Calculations with SevenNet-l3i5 in SevenNet provide the mean nearest-neighbour distance, elastic constant C44, elastic constant C11 and formation energy of the 13 crystals of four elements compiled below.

```
crystal      structure  mean nearest-neighbour distance (Å)  C44 (GPa)  C11 (GPa)  formation energy (eV/atom)
HfGe2SnO8          I-4                               1.8512       43.1      361.3                       -2.05
GaInCu2O4        P-3m1                               1.9193       26.8      176.2                       -1.20
Ti3V3Al2C4       P-3m1                               2.1826       61.0      301.9                       -0.67
TiTa2Nb5C4        P3m1                               2.1897       61.3      313.4                       -0.55
Ti3Al2Mo3C4      P-3m1                               2.2354       78.4      280.3                       -0.50
Zr3Hf2CN4         R-3m                               2.2934      149.0      419.1                       -1.62
Hf8Al4CN3        P-3m1                               2.4242       70.4      214.7                       -1.02
LaTaS2O2          R-3m                               2.4402       49.7      161.0                       -1.86
Ga4SbAs2P          R3m                               2.4637       26.4      103.7                       -0.28
Al3AgAs2Se2      P-4m2                               2.4898       10.9       92.2                       -0.54
MgZn4Te2Se3        R3m                               2.5506       17.1       77.3                       -0.66
Ca3TiP2C         P-6m2                               2.5741       32.7       80.7                       -0.48
ZrHfIn2Si2       P-3m1                               2.8623       11.3       89.0                       -0.03
```

With 149.0 GPa, Zr3Hf2CN4 shows the highest elastic constant C44 of the crystals listed, whereas Al3AgAs2Se2 shows the lowest elastic constant C44, 10.9 GPa. Across the table, elastic constant C11 and elastic constant C44 tend to increase together: crystals with a higher elastic constant C11 mostly have a higher elastic constant C44.

HfGe2SnO8 and Hf8Al4CN3 depart from this tendency. HfGe2SnO8 has the higher elastic constant C11 (361.3 GPa against 214.7 GPa), yet its elastic constant C44 (43.1 GPa) is lower than that of Hf8Al4CN3 (70.4 GPa). The 6 crystals that contain carbon have a mean elastic constant C44 of 75.5 GPa, the others one of 26.5 GPa.